This table gives calculated values of the elastic constant C33 and density for 10 crystals that contain platinum. The calculations used PET-OMat-S as implemented in UPET.

| crystal | structure | C33 (GPa) | density (g/cm³) |
|---|---|---|---|
| Pt6Si2Ge | P-6 | 216.85 | 15.8 |
| PdPtSn2 | P-3m1 | 202.70 | 10.8 |
| Al5PtW2 | P4/mmm | 293.48 | 9.4 |
| Pd3Pt3Si2Ge | P-62m | 205.92 | 12.6 |
| Ni2PtSi4 | R-3m | 349.78 | 7.3 |
| Co2Pd5Pt | P4/mmm | 210.21 | 12.2 |
| GdMg2Pt9 | R-3m | 289.54 | 15.1 |
| Al4Co2NiPt | P4/mmm | 197.38 | 8.0 |
| MnPt4 | I4/mmm | 215.20 | 18.3 |
| Mn4CoNi2Pt | P4mm | 196.81 | 9.5 |

Of the crystals in the table, Ni2PtSi4 has the highest elastic constant C33 at 349.78 GPa, and Mn4CoNi2Pt has the lowest, at 196.81 GPa. Knowing the density of a crystal in this table says little about its elastic constant C33. The 3 crystals that contain cobalt have a mean elastic constant C33 of 201.47 GPa, compared with 253.35 GPa for the others.